**Films with (001) faces that contain iron and their calculated surface energy and mean nearest-neighbour distance**

Listed below are the calculated surface energy and mean nearest-neighbour distance of 12 films with (001) faces that contain iron. The calculations were done with MACE-MPA-0 in MACE.

```json
[
  {"crystal": "Fe(001)", "crystal structure": "bcc", "film": "14.2 Å", "surface energy (J/m²)": 2.496, "mean nearest-neighbour distance (Å)": 2.4772},
  {"crystal": "FeAgAs(001)", "crystal structure": "P4/nmm", "film": "12.2 Å", "surface energy (J/m²)": 0.552, "mean nearest-neighbour distance (Å)": 2.4748},
  {"crystal": "MnFe2(001)", "crystal structure": "I4/mmm", "film": "10.6 Å", "surface energy (J/m²)": 2.761, "mean nearest-neighbour distance (Å)": 2.4604},
  {"crystal": "Fe3Ni2(001)", "crystal structure": "C2/m", "film": "11.0 Å", "surface energy (J/m²)": 2.351, "mean nearest-neighbour distance (Å)": 2.4482},
  {"crystal": "FeCo(001)", "crystal structure": "Imma", "film": "16.1 Å", "surface energy (J/m²)": 2.293, "mean nearest-neighbour distance (Å)": 2.4453},
  {"crystal": "Al3Fe2(001)", "crystal structure": "I4/mmm", "film": "21.4 Å", "surface energy (J/m²)": 1.136, "mean nearest-neighbour distance (Å)": 2.4347},
  {"crystal": "FeGe(001)", "crystal structure": "P2_13", "film": "4.7 Å", "surface energy (J/m²)": 1.194, "mean nearest-neighbour distance (Å)": 2.3567},
  {"crystal": "FeTeS(001)", "crystal structure": "P2_1/c", "film": "8.9 Å", "surface energy (J/m²)": 0.277, "mean nearest-neighbour distance (Å)": 2.3089},
  {"crystal": "CrFeSi2(001)", "crystal structure": "P2_1", "film": "13.5 Å", "surface energy (J/m²)": 2.565, "mean nearest-neighbour distance (Å)": 2.2955},
  {"crystal": "FeAsS(001)", "crystal structure": "P2_1/c", "film": "7.9 Å", "surface energy (J/m²)": 1.201, "mean nearest-neighbour distance (Å)": 2.2140},
  {"crystal": "FeB(001)", "crystal structure": "Pnma", "film": "8.0 Å", "surface energy (J/m²)": 2.824, "mean nearest-neighbour distance (Å)": 1.9205},
  {"crystal": "TiFe2O5(001)", "crystal structure": "Cmcm", "film": "5.1 Å", "surface energy (J/m²)": 1.041, "mean nearest-neighbour distance (Å)": 1.8765}
]
```

Among the crystals in the table, FeB(001) has the highest surface energy (2.824 J/m²) and FeTeS(001) has the lowest surface energy (0.277 J/m²). In this table, the mean nearest-neighbour distance and the surface energy show no clear relation to each other. Fe(001) and FeAgAs(001) have nearly the same mean nearest-neighbour distance (2.4772 Å and 2.4748 Å), but their surface energy differs clearly: 2.496 J/m² for Fe(001) and 0.552 J/m² for FeAgAs(001).